The values of minimum optical phonon frequency and elastic constant C44 in the table come from PET-MAD-S 1.6 calculations in UPET on 19 crystals of space group I-4.

```
crystal     min. optical phonon at Γ (cm⁻¹)  C44 (GPa)
ZnGeSn2P4                              50.0         25
GaIn4As5                               65.0         38
MgCu2PbTe4                             47.8         18
Li2AlInTe4                             48.9         19
HfSi5N8                                98.4        138
AlGaCu2Te4                             56.9         33
Cu2HgSnSe4                             40.0         29
Li2AlInS4                             113.9         32
ScAl2InN4                             192.4        123
Ag2HgGeS4                              22.4         19
MgHfCu2Te4                             44.8         16
SiSnPb2As4                             22.6         13
Li2AlInSe4                             73.8         26
TlCuSn2P4                              67.8         46
ZnBeSn2As4                             80.4         49
BaCaW2O8                               67.0         28
Si4GeC5                               278.6        224
AlCuSn2P4                              88.7         49
BeSn2PbAs4                             43.9          1
```

- Crystals with a higher minimum optical phonon frequency mostly have a higher elastic constant C44 as well.
- An exception is Li2AlInTe4, whose minimum optical phonon frequency of 48.9 cm⁻¹ is higher than that of Cu2HgSnSe4 (40.0 cm⁻¹), while its elastic constant C44, 19 GPa, is lower than that of Cu2HgSnSe4, 29 GPa.
- The tendency also fails for Li2AlInSe4 and AlGaCu2Te4. Here Li2AlInSe4 reaches 73.8 cm⁻¹ in minimum optical phonon frequency against 56.9 cm⁻¹ for AlGaCu2Te4, so its minimum optical phonon frequency is higher, yet its elastic constant C44 is lower, with 26 GPa against 33 GPa.
- Splitting the table, we find a mean elastic constant C44 of 125 GPa for the 3 crystals that contain silicon and of 34 GPa for all others.